Summary of transverse speed of sound and linear thermal expansion coefficient at 300 K in crystals of space group I-4

The table lists transverse speed of sound and linear thermal expansion coefficient at 300 K for 9 crystals of space group I-4, calculated with PET-OMAD-S in UPET 0.3.1. Only the mean atomic mass is not a calculated quantity, as it is set by the formula.

```
crystal     transverse speed of sound (km/s)  linear thermal expansion at 300 K (×10⁻⁶/K)  mean atomic mass (u)
BAsO4                                    3.5                                          6.1                 24.95
Al2CdS4                                  2.7                                          7.7                 42.09
AlGaCdS4                                 2.5                                          8.3                 48.19
SrCaW2O8                                 2.2                                         12.3                 51.95
BaMo2PbO8                                1.9                                         16.8                 55.37
Ga2HgS4                                  2.1                                          7.4                 66.90
AlGaCu2Se4                               2.3                                          7.2                 67.46
ZnAl2Te4                                 2.0                                          9.4                 89.96
LiGa2CuTe4                               1.8                                          9.7                 90.04
```

A higher mean atomic mass mostly goes with a lower transverse speed of sound. An exception: AlGaCu2Se4 has the higher mean atomic mass (67.46 u against 55.37 u for BaMo2PbO8) but a higher transverse speed of sound (2.3 km/s against 1.9 km/s). The highest transverse speed of sound belongs to BAsO4 (3.5 km/s), the lowest to LiGa2CuTe4 (1.8 km/s).